Calculations with MACE-MPA-0 in MACE gave the shear modulus, elastic constant C13 and Debye temperature of the 13 crystals of space group P-3m1 in this table.

```
crystal	shear modulus (GPa)	C13 (GPa)	elastic Debye temperature (K)
CrMo2N3	191	282.2	752.68
CrW2MoN4	186	256.0	607.90
Zr3HfRu2N6	96	153.1	486.03
LaLuAl2O6	60	136.3	449.11
Ta3Nb3C2S4	42	130.0	294.68
Nb3CS2	68	122.1	433.01
FeCoPd	66	93.5	374.28
AlInCu2O4	43	87.8	399.90
ScIn2Cu3O6	34	83.8	346.41
In3Ag2	6	38.5	99.22
LaCd2Ge2	27	35.5	229.53
Y3C2I	42	34.1	332.94
LaMg2Ge2	26	24.8	272.85
```

Crystals with a higher shear modulus mostly have a higher elastic constant C13. An exception: Nb3CS2 has a higher shear modulus than LaLuAl2O6 (68 GPa against 60 GPa), and still its elastic constant C13 of 122.1 GPa is lower than that of LaLuAl2O6, 136.3 GPa. Compare FeCoPd with Ta3Nb3C2S4 as well. The shear modulus of FeCoPd is higher (66 GPa versus 42 GPa), while its elastic constant C13 is lower (93.5 GPa versus 130.0 GPa), which is another exception. Of these, CrMo2N3 has the highest elastic constant C13 (282.2 GPa) and LaMg2Ge2 the lowest elastic constant C13 (24.8 GPa).